This table gives calculated values of the band gap and volume per atom for 13 crystals that contain oxygen, with every calculation done in the unnamed plane-wave code at the r2SCAN level.

```
crystal       structure  band gap (eV)  volume per atom (Å³)
Al4O5              Cmcm           1.43                10.239
Ga2CoO4          spinel           1.50                10.356
AlBiO3             R-3c           2.98                10.751
ZrTi3O8            Cmmm           2.33                11.001
AlWCO              P3m1           0.00                11.635
HfNb3O8            Immm           0.00                12.012
YbTiWO6            P4mm           0.00                12.689
CdCuO2             P3m1           0.00                13.559
TaNbO5               Cm           2.65                13.908
Bi2SeO6            Ccce           2.74                13.915
Sn4C3O             R-3m           0.00                14.066
LaLuO3             P3m1           4.52                14.592
Sr2Ti2Bi2OF2     I4/mmm           0.00                20.303
```

Knowing the band gap of a crystal in this table does not give a clear indication of its volume per atom.